The following table summarises the minimum direct gap and ionisation energy of 10 films that contain selenium, each calculated with revPBE as implemented in GPAW. The geometries entering these calculations come from a prior relaxation with PBE.

\begin{tabular}{lrrrr}
\hline
crystal & crystal structure & film & minimum direct gap (eV) & ionisation energy (eV) \\
\hline
Y2Al2SeO5(11-20) & – & 11 Å, Se at the surface & 2.85 & 6.90 \\
Zn3CdSe2S2(11-20) & P3m1 & 6.0 Å & 2.18 & 5.85 \\
ZnCdSeS(11-20) & P3m1 & 8.2 Å & 1.99 & 5.92 \\
NaBiSeS(11-20) & R3m & 8.3 Å & 1.95 & 4.81 \\
CdSe(110) & zinc blende & 6.6 Å & 1.53 & 5.57 \\
GaPSe4(100) & I-4 & 12.0 Å & 1.42 & 5.41 \\
Sb4Te5Se(010) & C2/m & 8.5 Å & 1.01 & 4.60 \\
SnPb4Te4Se(100) & Imm2 & 9.1 Å & 0.84 & 4.26 \\
Pb5Te2Se3(100) & C2/m & 6.5 Å & 0.59 & 4.22 \\
Hg5Te3Se2(100) & C2 & 15.4 Å & 0.52 & 5.25 \\
\hline
\end{tabular}

Looking down the table, one sees that the minimum direct gap mostly follows the ionisation energy: crystals with a higher ionisation energy usually have a larger minimum direct gap. The trend does not hold for GaPSe4(100) and NaBiSeS(11-20). Although GaPSe4(100) has the higher ionisation energy of the two (5.41 eV against 4.81 eV), its minimum direct gap is smaller than that of NaBiSeS(11-20) (1.42 eV against 1.95 eV).